**Point defects in crystals that contain germanium: maximum shift of a host atom, density of states near the Fermi level and outward shift of the neighbours**

The table below lists the maximum shift of a host atom, density of states near the Fermi level and outward shift of the neighbours of 11 point defects in crystals that contain germanium, all calculated with PBEsol in GPAW 26.7.0.

```
crystal     crystal structure                                                defect  max. shift of a host atom (Å)  DOS within 0.4 eV of the Fermi level (states/eV per atom)  mean outward shift of neighbours (Å)
Ge3Sn                   P-4m2  Ge vacancy (next to 2 Ge and 2 Sn), cell of 31 atoms                            0.5                                                        0.3                                  −0.4
Mo3Ge                   Pm-3n                          Mo vacancy, cell of 31 atoms                            0.1                                                        0.5                                   0.0
W3MoSi7Ge                Pmm2            Si vacancy (site 4 of 5), cell of 23 atoms                            0.1                                                        0.3                                   0.0
BaAlGe                  P-6m2                   Ge-on-Al antisite, cell of 24 atoms                            0.1                                                        0.5                                   0.0
Si4GeSnC4                P3m1             C vacancy (site 1 of 4), cell of 29 atoms                            1.3                                                        0.1                                  −0.3
WSiGe                    I4mm                   Ge-on-Si antisite, cell of 27 atoms                            0.0                                                        0.2                                   0.0
Si4Ge2SnC3               P3m1            Ge vacancy (3-fold site), cell of 29 atoms                            0.5                                                        0.2                                  −0.5
PtGe2                    Pnnm                   Pt-on-Ge antisite, cell of 24 atoms                            0.3                                                        0.4                                   0.1
Si4Ge5Sn                  R3m            Ge vacancy (site 3 of 5), cell of 29 atoms                            2.1                                                        0.2                                  −0.5
Na6GeSe                 P-6m2           Na vacancy (11-fold site), cell of 23 atoms                            0.9                                                        0.2                                  −0.3
Si4GeC3                  Amm2      Ge-on-C antisite (site 2 of 2), cell of 32 atoms                            0.3                                                        0.1                                   0.3
```

On the whole, crystals with a larger maximum shift of a host atom have a smaller outward shift of the neighbours, though not every pair follows this. Not all crystals follow this pattern. The maximum shift of a host atom is larger for the Ge-on-C antisite in Si4GeC3 (0.3 Å) than for the Ge-on-Si antisite in WSiGe (0.0 Å), whereas the outward shift of the neighbours of the Ge-on-C antisite in Si4GeC3 (0.3 Å) is larger than that of the Ge-on-Si antisite in WSiGe (0.0 Å). The maximum shift of a host atom ranges from 0.0 Å for the Ge-on-Si antisite in WSiGe up to 2.1 Å for the Ge vacancy in Si4Ge5Sn.